The band gaps given here for 8 crystals of space group C2/m that contain germanium are computed values. They come from WC calculations carried out with Quantum ESPRESSO. All calculations start from structures that r2SCAN had already relaxed. The mean atomic mass is not a calculated result. It follows directly from the chemical formula.

```json
[
  {"crystal": "Mg2Si2GeO8", "mean atomic mass (u)": 23.49, "band gap (eV)": 3.4},
  {"crystal": "Mg2GeSnO6", "mean atomic mass (u)": 33.59, "band gap (eV)": 2.4},
  {"crystal": "SiGe3O8", "mean atomic mass (u)": 31.16, "band gap (eV)": 2.3},
  {"crystal": "Zn2Si2GeO8", "mean atomic mass (u)": 29.81, "band gap (eV)": 2.2},
  {"crystal": "Ge", "mean atomic mass (u)": 72.63, "band gap (eV)": 0.0},
  {"crystal": "VW2Si4Ge2", "mean atomic mass (u)": 75.14, "band gap (eV)": 0.0},
  {"crystal": "NbW2Si4Ge2", "mean atomic mass (u)": 79.80, "band gap (eV)": 0.0},
  {"crystal": "W2MoSi4Ge2", "mean atomic mass (u)": 80.14, "band gap (eV)": 0.0}
]
```

Of the crystals listed, 4 contain oxygen. These have a mean band gap of 2.6 eV, compared with 0.0 eV for the remainder. Band gap and mean atomic mass tend to move in opposite directions. Where the band gap is larger, the mean atomic mass is usually lower. An example against the trend is Mg2GeSnO6. Its band gap of 2.4 eV exceeds the 2.2 eV of Zn2Si2GeO8. Its mean atomic mass of 33.59 u is nonetheless higher than that of Zn2Si2GeO8, which is 29.81 u.